With PBE in VASP, we calculate the maximum zone-centre phonon frequency without LO shift and elastic constant C11 of 14 crystals of space group Fm-3m and list them below.

| crystal | max. phonon at Γ, no LO shift (cm⁻¹) | C11 (GPa) |
|---|---|---|
| Na2TaNbO6 | 928.42 | 421 |
| LiLaSn2O6 | 824.04 | 294 |
| K2NbSbO6 | 814.66 | 357 |
| Ba2LaNbO6 | 773.04 | 237 |
| K2NbBiO6 | 761.99 | 301 |
| Ba2TiTaO6 | 709.92 | 296 |
| Ba2TiPbO6 | 683.57 | 235 |
| Sr6BiSbN2 | 367.28 | 96 |
| AlFe3 | 352.14 | 195 |
| Rb2HfCl6 | 321.02 | 15 |
| Cs2HfCl6 | 315.47 | 14 |
| GaFe3 | 273.51 | 154 |
| Cs2PbCl6 | 249.36 | 12 |
| Cs2AgAsCl6 | 248.28 | 36 |

Where the maximum zone-centre phonon frequency without LO shift is higher, the elastic constant C11 tends to be higher too. LiLaSn2O6 and K2NbBiO6 break the tendency. The maximum zone-centre phonon frequency without LO shift is higher for LiLaSn2O6 (824.04 cm⁻¹, against 761.99 cm⁻¹), while the elastic constant C11 is lower for LiLaSn2O6 (294 GPa, against 301 GPa). On average, the elastic constant C11 is 19 GPa for the 4 crystals that contain chlorine and 259 GPa for the others. Na2TaNbO6 has the highest elastic constant C11 in the table, 421 GPa, and Cs2PbCl6 has the lowest elastic constant C11, 12 GPa.